This table holds calculated band gap and surface energy for 12 films that contain lead. The calculations used PBEsol as implemented in Quantum ESPRESSO.

| crystal | crystal structure | film | band gap (eV) | surface energy (J/m²) |
|---|---|---|---|---|
| CsPbBr3(010) | Pnma | 6.8 Å | 3.446 | 0.19 |
| PbTe(001) | rock salt | 9.7 Å | 0.767 | 0.27 |
| Li2MgPb(0001) | P6_3/mmc | 8.6 Å | 0.000 | 0.33 |
| PbClF(100) | P4/nmm | 10.2 Å | 3.441 | 0.35 |
| PbCl2(100) | Pnma | 7.5 Å | 2.779 | 0.44 |
| BaHgPb(001) | C2/m | 18.3 Å | 0.000 | 0.48 |
| PbS(110) | rock salt | 10.4 Å | 0.000 | 0.56 |
| PdPb4(110) | Ccce | 8.8 Å | 0.000 | 0.57 |
| MoPb2(0001) | P6_222 | 12.6 Å | 0.000 | 0.76 |
| La3Pb7(100) | Cmmm | 7.1 Å | 0.000 | 0.81 |
| GePb2C(11-20) | R3m | 9.9 Å | 0.000 | 0.94 |
| SiPbC2(11-20) | P3m1 | 8.5 Å | 0.000 | 1.13 |

Range of the surface energy: from 0.19 J/m² for CsPbBr3(010) to 1.13 J/m² for SiPbC2(11-20). Where the band gap is larger, the surface energy is usually lower. PbClF(100) runs against this: its band gap is larger than that of PbTe(001) (3.441 eV against 0.767 eV), yet its surface energy is higher (0.35 J/m² against 0.27 J/m²).